### Computed change in volume per atom, distance to the site's neighbours and substitution energy for point defects in crystals that contain silicon

The following table presents calculated values of the change in volume per atom, distance to the site's neighbours and substitution energy for 14 point defects in crystals that contain silicon. The calculations were performed in GPAW with PBEsol.

| crystal | crystal structure | defect | change in volume (%) | mean distance to neighbours (Å) | substitution energy (eV) |
|---|---|---|---|---|---|
| MnAlCoSi | F-43m | Ge-doped, cell of 32 atoms | 0.7 | 2.449 | 1.0 |
| Si2Ge | P3m1 | As-doped, cell of 48 atoms | 0.2 | 2.471 | 0.4 |
| WMoSi4 | P2 | Re-doped, cell of 36 atoms | -0.1 | 2.614 | 0.7 |
| SnGeSiC | R3m | Ga-doped, cell of 28 atoms | 0.4 | 2.025 | 0.6 |
| Si9Ge5 | R3m | P-doped, cell of 42 atoms | -0.8 | 2.333 | 0.3 |
| NiSi2 | fluorite | As-doped, cell of 24 atoms | 1.7 | 2.405 | 0.8 |
| Si5GeSn2 | Cmm2 | Sb-doped, cell of 32 atoms | 1.5 | 2.702 | 0.6 |
| Si2Ge3Sn | Cm | Al-doped, cell of 24 atoms | -1.8 | 2.452 | 0.0 |
| Si5Sn | I-4m2 | Sb-doped, cell of 30 atoms | -0.3 | 2.574 | 0.4 |
| Si3N4 | P31c | S-doped, cell of 28 atoms | 2.6 | 2.178 | 4.6 |
| Mo3Si | Pm-3n | Ge-doped, cell of 32 atoms | 0.4 | 2.738 | 0.6 |
| Si4GeC3 | P-43m | P-doped, cell of 32 atoms | -1.5 | 2.187 | -2.6 |
| ZrSiC2 | R3m | N-doped, +3.6% biaxial strain in the (0001) plane, cell of 28 atoms | -0.4 | 1.858 | -2.5 |
| SiSnC2 | P3m1 | P-doped, cell of 36 atoms | -0.6 | 1.907 | 1.8 |

The change in volume per atom ranges from -1.8 % for Al-doped Si2Ge3Sn to 2.6 % for S-doped Si3N4. Crystals with a higher substitution energy tend to have a larger change in volume per atom as well, although the relation is not strict. The tendency does not hold for P-doped SiSnC2 and Ga-doped SnGeSiC. The substitution energy is 1.8 eV for P-doped SiSnC2 and 0.6 eV for Ga-doped SnGeSiC, but the change in volume per atom of P-doped SiSnC2, -0.6 %, is smaller than the 0.4 % of Ga-doped SnGeSiC. All defects are neutral, and their energies refer to the exchange of atoms with the pure elements.